Calculated band gap and formation energy are given for 12 crystals that contain cadmium, using PBEsol as implemented in Quantum ESPRESSO 7.5. The formula alone determines the mean atomic mass listed in the table. As is common for PBEsol, the calculated band gaps are usually smaller than measured ones.

```
crystal              band gap (eV)  formation energy (eV/atom)  mean atomic mass (u)
CdPb3F8 (Pm-3m)               4.11                       -2.30                 73.83
Li2Ta2CdO7 (I4/mmm)           1.89                       -2.40                 50.02
ZnCdTe2 (P3m1)                0.70                       -0.36                108.25
LiMgCdPd (F-43m)              0.00                       -0.46                 62.52
Ba3CdF8 (Pm-3m)               4.56                       -3.41                 56.37
Mg2ZnCdO4 (C2/m)              1.84                       -1.95                 36.30
Mg2CdO3 (I4/mmm)              1.09                       -2.10                 34.84
Zn3Cd2Te4Se (R3m)             0.51                       -0.41                101.03
ZnCd5Te6 (P31m)               0.71                       -0.37                116.09
Zn3CdSeS3 (R3m)               1.42                       -0.72                 60.46
ZnCd2Te2Se (P3m1)             0.32                       -0.42                104.06
Mg5ZnCdSe7 (Imm2)             0.29                       -1.01                 60.87
```

Band gaps range from 0.00 eV for LiMgCdPd to 4.56 eV for Ba3CdF8. The data show a tendency for band gap to be smaller where formation energy is higher. An exception is ZnCdTe2, whose formation energy of -0.36 eV/atom exceeds that of LiMgCdPd (-0.46 eV/atom), yet whose band gap (0.70 eV) is larger than that of LiMgCdPd (0.00 eV). The trend is also broken by ZnCd5Te6, whose formation energy (-0.37 eV/atom) is higher than that of Mg5ZnCdSe7 (-1.01 eV/atom) but whose band gap (0.71 eV) is larger than the 0.29 eV found for Mg5ZnCdSe7. The 7 crystals that contain zinc have a mean band gap of 0.83 eV, the others 2.33 eV.